Below, 6 crystals that contain yttrium are compared by their mean nearest-neighbour distance, transverse speed of sound and Poisson's ratio, each calculated with PBEsol as implemented in VASP.

| crystal | structure | mean nearest-neighbour distance (Å) | transverse speed of sound (km/s) | Poisson's ratio |
|---|---|---|---|---|
| YZrHf2 | Pmm2 | 3.141 | 2.3 | 0.254 |
| La3YAs4 | Pm-3m | 3.014 | 2.7 | 0.250 |
| Na2YTe2F | Cmmm | 2.705 | 2.2 | 0.279 |
| YIn3N4 | Pm-3m | 2.357 | 3.7 | 0.245 |
| YTaO4 | Cmmm | 2.022 | 3.4 | 0.312 |
| LaYAl2O6 | Fm-3m | 2.018 | 4.9 | 0.223 |

There is a general trend for the transverse speed of sound to be lower where the mean nearest-neighbour distance is larger. Still, there are departures from the trend, such as YZrHf2 and Na2YTe2F. Here YZrHf2 has the larger mean nearest-neighbour distance, at 3.141 Å against 2.705 Å, while its transverse speed of sound is higher, at 2.3 km/s against 2.2 km/s.

Of all entries, LaYAl2O6 shows the highest transverse speed of sound, 4.9 km/s, and Na2YTe2F the lowest, 2.2 km/s. Although YTaO4 and LaYAl2O6 are almost identical in mean nearest-neighbour distance (2.022 Å versus 2.018 Å), they differ noticeably in transverse speed of sound (3.4 km/s versus 4.9 km/s).